### Values of mean nearest-neighbour distance and density calculated for crystals that contain phosphorus

Listed below are the mean nearest-neighbour distance and density of 12 crystals that contain phosphorus, as calculated with LDA using CP2K 2026.2.

```json
[
  {"crystal": "In4Sb3P", "structure": "P-4m2", "mean nearest-neighbour distance (Å)": 2.7112, "density (g/cm³)": 5.663},
  {"crystal": "SnPbP2", "structure": "P3m1", "mean nearest-neighbour distance (Å)": 2.5256, "density (g/cm³)": 5.553},
  {"crystal": "AlIn2AsP2", "structure": "I-4m2", "mean nearest-neighbour distance (Å)": 2.4666, "density (g/cm³)": 4.550},
  {"crystal": "AlGaIn2As2P2", "structure": "Pm", "mean nearest-neighbour distance (Å)": 2.4331, "density (g/cm³)": 4.771},
  {"crystal": "Al3SbAsP", "structure": "P3m1", "mean nearest-neighbour distance (Å)": 2.4328, "density (g/cm³)": 3.648},
  {"crystal": "Ga2SbP", "structure": "R3m", "mean nearest-neighbour distance (Å)": 2.4140, "density (g/cm³)": 5.130},
  {"crystal": "YAl2Ga2InP6", "structure": "Cm", "mean nearest-neighbour distance (Å)": 2.3794, "density (g/cm³)": 3.649},
  {"crystal": "Al2Ga2AsP3", "structure": "Amm2", "mean nearest-neighbour distance (Å)": 2.3547, "density (g/cm³)": 3.668},
  {"crystal": "Ag3SiP7", "structure": "P2_1/m", "mean nearest-neighbour distance (Å)": 2.2588, "density (g/cm³)": 4.808},
  {"crystal": "BP", "structure": "WC type", "mean nearest-neighbour distance (Å)": 2.1587, "density (g/cm³)": 3.462},
  {"crystal": "AlPS4", "structure": "P222", "mean nearest-neighbour distance (Å)": 2.0838, "density (g/cm³)": 2.226},
  {"crystal": "Al5InP3N3", "structure": "Cm", "mean nearest-neighbour distance (Å)": 2.0596, "density (g/cm³)": 3.501}
]
```

The highest density in the table is found for In4Sb3P, at 5.663 g/cm³, and the lowest for AlPS4, at 2.226 g/cm³. In general, a larger mean nearest-neighbour distance is accompanied by a higher density. An exception to this trend is Al3SbAsP: its mean nearest-neighbour distance is larger than that of Ag3SiP7 (2.4328 Å vs 2.2588 Å), yet its density is lower (3.648 g/cm³ vs 4.808 g/cm³). Comparable values of the mean nearest-neighbour distance are obtained for Al3SbAsP and Ga2SbP (2.4328 Å and 2.4140 Å). Their densities, however, are clearly different: 3.648 g/cm³ for Al3SbAsP and 5.130 g/cm³ for Ga2SbP.